Formation energy and Fermi velocity of crystals that contain aluminium

The table below gathers 8 crystals that contain aluminium and gives their formation energy and Fermi velocity, all calculated with r2SCAN in the unnamed code.

| crystal | formation energy (eV/atom) | mean Fermi velocity (×10⁵ m/s) |
|---|---|---|
| Ti2AlPt (P3m1) | -0.4768 | 2.7 |
| NbAl2Ni (I-4m2) | -0.2757 | 3.1 |
| TaAl2Ni (Heusler) | -0.0454 | 3.3 |
| Al2CoIr (Heusler) | -0.8020 | 3.4 |
| AlNi2Mo (Heusler) | -0.1789 | 3.5 |
| Al2Mo (P6/mmm) | -0.1747 | 4.0 |
| NbAlW (P-6m2) | 0.1400 | 4.6 |
| AlPd (R-3m) | -0.7312 | 10.1 |

The formation energy and the Fermi velocity show no clear connection in this table. Al2CoIr has the lowest formation energy in the table (-0.8020 eV/atom), and NbAlW the highest (0.1400 eV/atom).